The table below lists the elastic constant C44 and elastic constant C11 of 13 crystals of space group P-4m2 that contain phosphorus, all calculated with PET-MAD-S 1.6 in UPET.

| crystal | C44 (GPa) | C11 (GPa) |
|---|---|---|
| Cd2PbP2 | 5.78 | 97 |
| Zn2PbP2 | 0.59 | 83 |
| RbSrInP2 | 3.47 | 40 |
| AlGa3P4 | 63.52 | 153 |
| Zn2HgSn3P6 | 48.75 | 118 |
| AlIn5P6 | 43.90 | 117 |
| Ga2AsP | 57.82 | 138 |
| AlBP2 | 96.13 | 205 |
| GaBP2 | 103.75 | 234 |
| RbMgInP2 | 3.76 | 66 |
| In2AsP | 37.04 | 102 |
| ZnPbP2 | 41.64 | 115 |
| Al2AsP | 57.23 | 140 |

By and large, the higher the elastic constant C11, the higher the elastic constant C44. The tendency has exceptions, among them Zn2PbP2 and RbSrInP2. Although the elastic constant C11 of Zn2PbP2 is higher, at 83 GPa against 40 GPa, its elastic constant C44 is lower: 0.59 GPa against 3.47 GPa. Among the 3 crystals that contain gallium, the mean elastic constant C11 is 175 GPa. For all the others it is 108 GPa.